# Table of density and formation energy for crystals of space group R3m

The table lists 18 crystals of space group R3m with their density and formation energy. Every value comes from my PBEsol calculations in VASP.

| crystal | density (g/cm³) | formation energy (eV/atom) |
|---|---|---|
| GaCuTeS | 5.459 | −0.345 |
| CuGeAsS | 5.107 | −0.215 |
| Y2Sc2InN5 | 5.921 | −1.519 |
| Re3MoTe4S4 | 8.466 | −0.488 |
| CuAsS2 | 4.228 | −0.055 |
| Al3In2As3N2 | 4.812 | −0.200 |
| AuBiSeS | 9.721 | −0.114 |
| ZrHf2N4 | 9.135 | −1.751 |
| Al2In3Sb3As2 | 5.097 | −0.105 |
| Zn3Hg2SeS4 | 6.017 | −0.507 |
| SbTe3 | 6.943 | 0.052 |
| GaIn6N7 | 6.806 | −0.071 |
| RbLiTaNbO6 | 5.987 | −2.625 |
| SrAg4BiP | 8.411 | −0.230 |
| V2CoIrSi8 | 5.593 | −0.347 |
| HfTiV2Si4 | 6.232 | −0.409 |
| GeBiSbTe4 | 7.282 | −0.021 |
| Y2Pd2BiSb | 8.456 | −1.066 |

There is no pattern I can make out linking density to formation energy for these crystals. Y2Sc2InN5 and RbLiTaNbO6 have nearly the same density (5.921 g/cm³ and 5.987 g/cm³), but their formation energies differ clearly: −1.519 eV/atom and −2.625 eV/atom.